**Crystals of space group P2: transverse speed of sound, Young's modulus, Poisson's ratio and volume per atom**

Transverse speed of sound, Young's modulus, Poisson's ratio and volume per atom, calculated with PET-OMat-S in UPET, for 11 crystals of space group P2. Values are below.

| crystal | transverse speed of sound (km/s) | Young's modulus (GPa) | Poisson's ratio | volume per atom (Å³) |
|---|---|---|---|---|
| ZrHfTi2Si4Ge4 | 3.5 | 199.97 | 0.218 | 16.32 |
| HfMn3Fe3Si6 | 4.0 | 272.41 | 0.233 | 12.54 |
| Li2MnFeO4 | 3.8 | 154.83 | 0.270 | 9.46 |
| MgZnW2O8 | 3.0 | 161.89 | 0.302 | 11.51 |
| MgCdW2O8 | 2.7 | 138.59 | 0.314 | 12.38 |
| ZnCdW2Se8 | 1.6 | 50.33 | 0.318 | 23.12 |
| MgHgW2O8 | 2.3 | 108.52 | 0.344 | 12.70 |
| ZnCdW2O8 | 2.3 | 109.61 | 0.349 | 12.44 |
| MgZnMo2O8 | 2.7 | 100.70 | 0.367 | 11.29 |
| HfNbVMoO8 | 2.7 | 116.14 | 0.381 | 13.40 |
| HfTiNbMoO8 | 2.7 | 112.03 | 0.388 | 13.47 |

Where the Poisson's ratio is higher, the Young's modulus is mostly lower. HfNbVMoO8 is an exception with respect to ZnCdW2Se8. Its Poisson's ratio is higher (0.381 against 0.318), but its Young's modulus is higher (116.14 GPa against 50.33 GPa). Same for HfTiNbMoO8 and MgHgW2O8. HfTiNbMoO8 has the higher Poisson's ratio, 0.388 against 0.344. Its Young's modulus of 112.03 GPa is still higher than the 108.52 GPa of MgHgW2O8. One element changes down a group: MgZnW2O8 0.302, MgCdW2O8 0.314, MgHgW2O8 0.344. Poisson's ratio rises at each step. Of these crystals, 3 contain molybdenum. Their Poisson's ratios average 0.379, against 0.293 for the others. Poisson's ratio runs from 0.218 for ZrHfTi2Si4Ge4 up to 0.388 for HfTiNbMoO8.